The following table contains 10 point defects in crystals that contain antimony. For each, the change in volume per atom and distance to the site's neighbours were computed with MACE-MPA-0 in MACE.

| crystal | crystal structure | defect | change in volume (%) | mean distance to neighbours (Å) |
|---|---|---|---|---|
| Ni3Sn2Sb2 | C2/m | 10% Si, −1% biaxial strain in the (001) plane | -1.1 | 2.480 |
| Al3SbAsP | P3m1 | 8.33% Si | -0.8 | 2.498 |
| Al3SbAs2 | P3m1 | 25% Se | -1.5 | 2.595 |
| GaBSb2 | R3m | 14.3% Ge | -0.3 | 2.637 |
| In5Sb4P | R3m | Ge-doped, cell of 30 atoms | -1.3 | 2.653 |
| Ga4InSb5 | Cm | 12.5% Zn | -0.3 | 2.664 |
| AlSb | wurtzite | 25% Ge | 1.1 | 2.735 |
| Al2Ga3Sb5 | R3m | Cd-doped, cell of 30 atoms | 1.3 | 2.829 |
| BaZnSbF | P4/nmm | In-doped, cell of 32 atoms | 1.0 | 2.899 |
| Sb2As2Te5Se | Cm | I-doped, cell of 30 atoms | 1.9 | 3.250 |

As a rule, the crystals whose change in volume per atom is larger are also those whose distance to the site's neighbours is larger. The tendency is not without exceptions. The tendency does not hold for Ni3Sn2Sb2 with 10% Si and Al3SbAs2 with 25% Se: with -1.1 % the change in volume per atom of Ni3Sn2Sb2 with 10% Si is larger than the -1.5 % of Al3SbAs2 with 25% Se, while the distance to the site's neighbours of Ni3Sn2Sb2 with 10% Si, 2.480 Å, is smaller than that of Al3SbAs2 with 25% Se, 2.595 Å.